We used VASP with rev-vdW-DF2 to calculate the effective electron mass, volume per atom and effective hole mass of 8 crystals of space group R3m. The table shows the values.

| crystal | electron mass (mₑ) | volume per atom (Å³) | hole mass (mₑ) |
|---|---|---|---|
| Mg2TeSe | 0.19 | 29.995 | 0.441 |
| CdPbSeS | 0.21 | 24.720 | 0.500 |
| GeSnTeS | 0.28 | 26.321 | 0.146 |
| AgBiHN | 0.39 | 15.889 | 0.612 |
| W4TeS7 | 0.57 | 19.204 | 0.834 |
| WMoSeS3 | 0.67 | 18.515 | 0.794 |
| LiPO3 | 0.71 | 15.596 | 2.362 |
| ScSnBiTe4 | 0.94 | 32.157 | 0.279 |

ScSnBiTe4 has the largest volume per atom, at 32.157 Å³, and LiPO3 the smallest, at 15.596 Å³. Crystals with a larger volume per atom mostly have a smaller effective hole mass. The tendency does not hold for W4TeS7 and AgBiHN. Although the volume per atom of W4TeS7 is larger (19.204 Å³ against 15.889 Å³), its effective hole mass is larger (0.834 mₑ against 0.612 mₑ). AgBiHN and LiPO3 are close in volume per atom (15.889 Å³, 15.596 Å³) but not in effective hole mass (0.612 mₑ, 2.362 mₑ).